These 13 crystals of space group I4/mmm are listed with their c-axis Drude plasma energy, minimum optical phonon frequency and Young's modulus, which we calculated with PBEsol in the unnamed code.

| crystal | c-axis Drude plasma energy (eV) | min. optical phonon at Γ (cm⁻¹) | Young's modulus (GPa) |
|---|---|---|---|
| LaC2 | 6.55 | 288.1 | 97.0 |
| Cu2AgAu | 8.48 | 98.0 | 105.5 |
| InCuPd2 | 8.45 | 124.0 | 144.2 |
| TaAl2Ru | 6.12 | 130.2 | 145.2 |
| Cu2AgPt | 7.10 | 114.5 | 146.5 |
| Ta2CuRu | 5.53 | 109.6 | 166.6 |
| NbPt2 | 4.72 | 111.5 | 193.2 |
| NiAgRu2 | 4.44 | 147.5 | 219.9 |
| NbMo2 | 6.95 | 193.8 | 274.9 |
| Ti2MoN3 | 5.80 | 99.8 | 385.0 |
| HfTi2C3 | 3.17 | 179.9 | 447.7 |
| ZrV2C3 | 5.07 | 208.3 | 449.3 |
| TiIr3 | 5.15 | 109.0 | 472.9 |

Sorting by minimum optical phonon frequency does not put the c-axis Drude plasma energy in any recognisable order. The mean minimum optical phonon frequency is 225.4 cm⁻¹ for the 3 crystals that contain carbon and 123.8 cm⁻¹ for all the others. Compare Cu2AgAu and Ti2MoN3: the minimum optical phonon frequency is almost equal (98.0 cm⁻¹ against 99.8 cm⁻¹), the c-axis Drude plasma energy is not (8.48 eV against 5.80 eV).